# Net spin moment per atom, density of states near the Fermi level and degree of spin polarisation near the Fermi level across a set of crystals that contain oxygen

The entries of the following table give the net spin moment per atom, density of states near the Fermi level and degree of spin polarisation near the Fermi level of 7 crystals that contain oxygen, as computed with TM in VASP 6.6.1. Unlike the other columns, the mean atomic mass does not come from the calculations. It is fixed by the formula of each crystal.

```
crystal                    net moment per atom (μB)  DOS within 0.2 eV of the Fermi level (states/eV per atom)  mean atomic mass (u)  degree of spin polarisation (%)
Ba2FePbO6 (Fm-3m)                             0.344                                                      0.105                  63.4                             14.5
TaRuPb2O6 (P4/mmm)                            0.102                                                      0.242                  79.2                             78.9
VPb2O4 (I4/mmm)                               0.143                                                      0.290                  75.6                             96.2
Ca2VO4 (I4/mmm)                               0.131                                                      0.313                  27.9                             86.8
Sr2VO4 (I4/mmm)                               0.138                                                      0.332                  41.5                             88.1
VCuO2 (P6_3/mmc)                              0.112                                                      0.473                  36.6                             21.6
SmCuO3 (cubic perovskite)                     0.975                                                      1.478                  52.4                             85.5
```

Comparing the degree of spin polarisation near the Fermi level with the density of states near the Fermi level across the table reveals no clear trend. For Ca2VO4 and SmCuO3, the degree of spin polarisation near the Fermi level takes almost the same value (86.8 % and 85.5 %), whereas the density of states near the Fermi level clearly does not (0.313 states/eV per atom and 1.478 states/eV per atom).